### The change in volume per atom, distance to the site's neighbours and gap between filled and empty levels of carbon-doped crystals that contain silicon

Here I collect 17 carbon-doped crystals that contain silicon and give their change in volume per atom, distance to the site's neighbours and gap between filled and empty levels, each calculated with PBEsol using the unnamed code.

| crystal | crystal structure | defect | change in volume (%) | mean distance to neighbours (Å) | gap between filled and empty levels (eV) |
|---|---|---|---|---|---|
| SiGe | R-3m | C-doped, cell of 28 atoms | -4.5 | 2.027 | 0.389 |
| SiGe2Sn | P-4m2 | C-doped, cell of 32 atoms | -3.9 | 2.121 | 0.000 |
| SiGe6Sn5 | P31m | C-doped, cell of 36 atoms | -3.5 | 2.215 | 0.000 |
| Si | Cmcm | C-doped, cell of 36 atoms | -3.4 | 1.974 | 0.112 |
| Si2Ge3Sn | I-4m2 | C-doped, +1% biaxial strain in the (001) plane, cell of 30 atoms | -2.8 | 2.126 | 0.102 |
| Hg2SiGeP4 | I-4 | C-doped, cell of 40 atoms | -2.4 | 2.074 | 0.000 |
| HfSiSe | P4/nmm | C-doped, −1% biaxial strain in the (001) plane, cell of 48 atoms | -0.6 | 2.325 | 0.000 |
| ZnSiN2 | R3m | C-doped, cell of 28 atoms | 0.1 | 1.903 | 0.000 |
| Si5PbN8 | R-3m | C-doped, cell of 28 atoms | 0.6 | 1.940 | 0.000 |
| TiSi2Ge3N8 | Pm | C-doped, cell of 42 atoms | 0.9 | 1.902 | 0.486 |
| SiGe5N8 | I-4 | C-doped, cell of 28 atoms | 1.0 | 1.889 | 0.767 |
| Si3Ge3N8 | Cc | C-doped, cell of 28 atoms | 1.1 | 1.847 | 0.000 |
| MgZnSi2N4 | Pc | C-doped, cell of 32 atoms | 1.1 | 1.815 | 0.531 |
| Si3N4 | I-43d | C-doped, cell of 28 atoms | 1.2 | 1.822 | 0.730 |
| ZrSiO4 | I4_1/amd | C-doped, cell of 36 atoms | 1.2 | 1.782 | 0.954 |
| Si2Ge3SnN8 | Pm | C-doped, cell of 28 atoms | 1.3 | 1.889 | 0.259 |
| Si2GeN4 | Pm | C-doped, cell of 28 atoms | 1.3 | 1.823 | 0.364 |

The 9 crystals that contain nitrogen have a mean change in volume per atom of 1.0 %, the others one of -2.5 %. A larger change in volume per atom usually goes with a smaller distance to the site's neighbours here. C-doped HfSiSe and C-doped SiGe go against this: with -0.6 % against -4.5 %, C-doped HfSiSe has the larger change in volume per atom, while its distance to the site's neighbours (2.325 Å) is larger than that of C-doped SiGe (2.027 Å). The same kind of exception occurs with C-doped Si2Ge3SnN8 and C-doped MgZnSi2N4. Although C-doped Si2Ge3SnN8 has a larger change in volume per atom (1.3 %, versus 1.1 % for C-doped MgZnSi2N4), its distance to the site's neighbours is larger, namely 1.889 Å versus 1.815 Å.